Formation energy, band gap and lattice parameter a of crystals of space group I4/mmm that contain silver

Using Quantum ESPRESSO 7.5 with LDA, we computed the formation energy, band gap and lattice parameter a of 8 crystals of space group I4/mmm that contain silver. The table summarizes the results. Unlike the other columns, the mean atomic mass follows directly from the formula.

| crystal | formation energy (eV/atom) | band gap (eV) | mean atomic mass (u) | a (Å) |
|---|---|---|---|---|
| La2Hf3Ag2O10 | -3.095 | 1.465 | 69.94 | 3.960 |
| La2Zr3Ag2O10 | -3.013 | 1.494 | 54.54 | 3.982 |
| La2Ti3Ag2O10 | -2.991 | 1.326 | 46.89 | 3.795 |
| La2Ag2Ge3O10 | -2.167 | 0.370 | 51.26 | 3.630 |
| ScAg2 | -0.374 | 0.000 | 86.90 | 3.462 |
| YAg2 | -0.372 | 0.000 | 101.55 | 3.630 |
| Ti2Ag | -0.096 | 0.000 | 67.87 | 2.844 |
| KAg2BN2 | -0.034 | 0.000 | 48.94 | 4.032 |

On the whole, entries whose band gap is larger show a lower formation energy. La2Zr3Ag2O10 runs against this trend: its band gap is larger than that of La2Hf3Ag2O10 (1.494 eV against 1.465 eV), yet its formation energy, at -3.013 eV/atom, is higher than the -3.095 eV/atom of La2Hf3Ag2O10.

Averaged over the 4 entries that contain lanthanum, the formation energy is -2.817 eV/atom. For the rest it is -0.219 eV/atom. In the series La2Ti3Ag2O10 -2.991 eV/atom, La2Zr3Ag2O10 -3.013 eV/atom, La2Hf3Ag2O10 -3.095 eV/atom, each step down the group brings a drop in formation energy.